## Density, density of states near the Fermi level and lattice parameter a of crystals of space group Pmn2_1

Ran 7 crystals of space group Pmn2_1 in the unnamed code with PBE. The table lists the resulting density, density of states near the Fermi level and lattice parameter a. The mean atomic mass column comes from the formula, not from the calculations.

| crystal | mean atomic mass (u) | density (g/cm³) | DOS within 0.2 eV of the Fermi level (states/eV per atom) | a (Å) |
|---|---|---|---|---|
| HfTiSi2 | 71 | 7.303 | 0.284 | 3.718 |
| MgCoAgSb | 78 | 7.439 | 0.570 | 4.467 |
| FeAgSnSb | 101 | 8.259 | 0.797 | 3.272 |
| CoAgSn2 | 101 | 8.362 | 0.581 | 3.334 |
| WBiP | 141 | 10.975 | 0.553 | 3.160 |
| WBiSb | 172 | 11.127 | 0.534 | 3.350 |
| WBiAs | 156 | 11.303 | 0.547 | 3.231 |

The density of states near the Fermi level of FeAgSnSb is the highest here, 0.797 states/eV per atom. That of HfTiSi2 is the lowest, 0.284 states/eV per atom. Density of states near the Fermi level and lattice parameter a do not follow each other here in any clear way. Split the table. The 3 crystals that contain silver have a mean density of states near the Fermi level of 0.649 states/eV per atom. The remaining ones have 0.480 states/eV per atom. Close in density of states near the Fermi level, not in lattice parameter a. MgCoAgSb: 0.570 states/eV per atom and 4.467 Å. CoAgSn2: 0.581 states/eV per atom and 3.334 Å. Group trend for density of states near the Fermi level: WBiP 0.553 states/eV per atom, WBiAs 0.547 states/eV per atom, WBiSb 0.534 states/eV per atom. It falls at every step.